### Table of elastic constant C11, Poisson's ratio, elastic constant C33 and volume per atom for crystals that contain boron

The elastic constant C11, Poisson's ratio, elastic constant C33 and volume per atom of 8 crystals that contain boron are collected here. Each value is the result of a calculation with SevenNet-0 in SevenNet 0.13.0.

```
crystal             C11 (GPa)  Poisson's ratio  C33 (GPa)  volume per atom (Å³)
MgB2 (P6/mmm)           359.0           0.2858        202                  9.61
CrB2 (P6/mmm)           431.4           0.4320        349                  7.67
Pb3BPO3 (P6_3/mmc)      111.2           0.3451         72                 18.60
LaLuRh6B4 (P6/mmm)      288.4           0.3519        260                 13.54
SiPbB2O6 (R-3)          293.6           0.3110        124                 10.73
In2BAs3 (P3m1)           75.3           0.3722         99                 23.75
YPt6B2 (P6/mmm)         249.4           0.4336        291                 16.86
Ca3BPO3 (P6_3/mmc)      126.0           0.2435         84                 16.74
```

Crystals with a larger volume per atom tend to have a lower elastic constant C11. Not every crystal fits. YPt6B2 has the larger volume per atom (16.86 Å³, against 16.74 Å³ for Ca3BPO3) but the higher elastic constant C11 (249.4 GPa, against 126.0 GPa). At one end of the volume per atom column stands In2BAs3 with 23.75 Å³. At the other end stands CrB2 with 7.67 Å³.

These results say nothing about whether each crystal can actually be made. Some are known only from calculations.